## Crystals of three elements: density of states near the Fermi level and formation energy

The table lists the density of states near the Fermi level and formation energy of 13 crystals of three elements, calculated with PBEsol in GPAW 26.7.0. No calculation is needed for the mean atomic mass, which the formula fixes.

```
crystal,structure,mean atomic mass (u),DOS within 0.2 eV of the Fermi level (states/eV per atom),formation energy (eV/atom)
LiIn2H6,P321,27.0,0.15,0.16
In3NiPd,P3m1,101.9,0.31,-0.35
Ta3NbC4,I4/mmm,85.5,0.32,-0.67
In3Pt3Sn2,Pm,145.9,0.33,-0.35
Al5NiAg2,Pmm2,51.2,0.36,-0.11
K4Sb3Br3,Cm,76.1,0.36,-0.95
Ca2Sn5Pb,Pmmm,110.1,0.37,-0.44
Al2CoCu,Pmc2_1,44.1,0.43,-0.33
TiTaGe2,Pmm2,93.5,0.45,-0.37
TiAlAg6,Pmm2,90.3,0.48,-0.02
Li2GaNi3,R-3m,43.3,0.60,-0.18
ScHfSi,P6_3/mmc,83.8,0.97,-0.56
Co3NiSn2,Amm2,78.8,1.20,0.05
```

Here the formation energy does not follow the density of states near the Fermi level in any obvious way.